# Calculated defect formation energy and gap between filled and empty levels of tellurium vacancies

Below are 10 tellurium vacancies with their defect formation energy and gap between filled and empty levels, each calculated with LDA using SIESTA 5.4.2.

```
crystal      crystal structure                                                                 defect  defect formation energy (eV)  gap between filled and empty levels (eV)
MgTe                      Imm2  Te vacancy, +0.5% biaxial strain in the (110) plane, cell of 31 atoms                          1.95                                      1.89
Mg3Cd3Te2S4                 Pm                             Te vacancy (site 1 of 2), cell of 47 atoms                          2.06                                      1.28
MgZnCdTe3                 P3m1                   Te vacancy (next to 1 Cd and 3 Zn), cell of 23 atoms                          2.90                                      1.26
AsPTe3                       –                      Te vacancy (next to 3 P), sheet, cell of 29 atoms                          1.80                                      0.16
MoTeSe                   P-6m2                                           Te vacancy, cell of 23 atoms                          2.59                                      0.14
SnBiSbTe4                  R3m                            Te vacancy (next to 3 Sb), cell of 27 atoms                          1.83                                      0.13
MoTe2                 P6_3/mmc                                           Te vacancy, cell of 23 atoms                          2.76                                      0.07
BiSbTe3                   R-3m                            Te vacancy (next to 6 Sb), cell of 29 atoms                          2.00                                      0.04
Zn5CdTe3S3                P3m1                            Te vacancy (next to 4 Zn), cell of 35 atoms                          2.73                                      0.00
GaTlGe2Te2                 R3m                            Te vacancy (next to 3 Tl), cell of 23 atoms                          1.02                                      0.00
```

Sorting the crystals by gap between filled and empty levels does not put them in any recognizable order of defect formation energy. The defects are neutral, and their energies are for atoms exchanged with the pure elements.